The table below lists density of states near the Fermi level and work function for 8 films with (0001) faces that contain titanium, calculated with PBE in GPAW. Crystal structures were relaxed beforehand with PBEsol.

```
crystal	crystal structure	film	DOS within 0.2 eV of the Fermi level (states/eV per atom)	work function (eV)
Zr2Ti11(0001)	–	12 Å, Zr at the surface	0.879	2.9
Ti11Nb2(0001)	–	12 Å, Nb at the surface	1.009	3.4
Ti11Ta2(0001)	–	12 Å, Ta at the surface	1.064	3.4
Ti(0001)	P6/mmm	10.3 Å	1.317	3.6
TiAg(0001)	–	9 Å, Ag at the surface	1.072	3.9
TiW2(0001)	CdI2 type	16.5 Å	1.001	4.0
TiNb(0001)	–	9 Å, Nb at the surface	1.766	4.8
TiTa(0001)	–	9 Å, Ta at the surface	1.744	5.0
```

TiNb(0001) has the highest density of states near the Fermi level, 1.766 states/eV per atom, and Zr2Ti11(0001) the lowest, 0.879 states/eV per atom. In most pairs of crystals, the one with the larger work function also has the higher density of states near the Fermi level. TiW2(0001) and Ti11Ta2(0001) do not fit this pattern. Work function is larger for TiW2(0001) (4.0 eV against 3.4 eV), while its density of states near the Fermi level is lower (1.001 states/eV per atom against 1.064 states/eV per atom).